**Lattice parameter a, transverse speed of sound, shear modulus and Poisson's ratio of crystals of space group Cmcm that contain arsenic**

We calculate the lattice parameter a, transverse speed of sound, shear modulus and Poisson's ratio of 7 crystals of space group Cmcm that contain arsenic with PET-OMat-S, using UPET 0.3.1, and collect the results in the table below.

| crystal | a (Å) | transverse speed of sound (km/s) | shear modulus (GPa) | Poisson's ratio |
|---|---|---|---|---|
| Na2PdAs2 | 6.021 | 1.53 | 10 | 0.32 |
| K2PdAs2 | 6.547 | 1.69 | 11 | 0.25 |
| K2NiAs2 | 6.638 | 1.86 | 12 | 0.25 |
| K4As3 | 5.160 | 1.98 | 10 | 0.24 |
| Na2NiAs2 | 6.099 | 2.01 | 16 | 0.28 |
| Li2NiAs2 | 5.343 | 2.47 | 27 | 0.27 |
| FeAsO4 | 5.530 | 3.43 | 52 | 0.24 |

- Most crystals that have a higher shear modulus also show a higher transverse speed of sound.
- One departure is seen for K2PdAs2, whose shear modulus of 11 GPa is higher than the 10 GPa of K4As3, while its transverse speed of sound of 1.69 km/s is lower than the 1.98 km/s of K4As3.
- FeAsO4 shows the highest transverse speed of sound in the table, at 3.43 km/s, while Na2PdAs2 has the lowest, at 1.53 km/s.